Calculations with SevenNet at the SevenNet-0 level supply the maximum zone-centre phonon frequency without LO shift and volume per atom of the 12 crystals of space group R3m assembled in the table. Only the mean atomic mass is independent of the calculations, being determined by the formula alone. Some of the crystals considered here exist only on paper, and calculations of this kind do not reveal whether all of them can be made.

```
crystal     max. phonon at Γ, no LO shift (cm⁻¹)  volume per atom (Å³)  mean atomic mass (u)
CdPbTeSe                                   131.4                 29.08                   132
HgPbTeSe                                   132.5                 38.73                   154
ZnPbTeSe                                   164.7                 34.07                   120
Si4GeSn2                                   445.1                 24.41                    60
Zn4SnO5                                    515.5                 13.53                    46
TaNbC                                      564.0                 14.22                    95
Hf2Nb2CrN5                                 597.0                 10.93                    66
AlInCdO4                                   615.0                 12.74                    45
Sc3GaInN5                                  617.7                 11.37                    39
CrWCN                                      625.9                  9.81                    65
Hf3TiC3N                                   672.5                 11.77                    79
ZrHfPb2O6                                  767.8                 14.96                    78
```

At one end of the range of maximum zone-centre phonon frequencies without LO shift stands ZrHfPb2O6 with 767.8 cm⁻¹, at the other CdPbTeSe with 131.4 cm⁻¹. In most of these crystals a larger volume per atom is matched by a lower maximum zone-centre phonon frequency without LO shift, although this holds as a tendency rather than a rule. One pair that goes against it is ZrHfPb2O6 and Hf2Nb2CrN5. Although ZrHfPb2O6 has the larger volume per atom, 14.96 Å³ compared with 10.93 Å³, its maximum zone-centre phonon frequency without LO shift of 767.8 cm⁻¹ is higher than the 597.0 cm⁻¹ of Hf2Nb2CrN5. In the sequence ZnPbTeSe 164.7 cm⁻¹, CdPbTeSe 131.4 cm⁻¹, HgPbTeSe 132.5 cm⁻¹, which differs only in one element taken from successive rows of a group, the maximum zone-centre phonon frequency without LO shift goes up at some steps and down at others. A mean maximum zone-centre phonon frequency without LO shift of 142.9 cm⁻¹ is found for the 3 crystals that contain selenium, whereas the others reach an average of 602.3 cm⁻¹.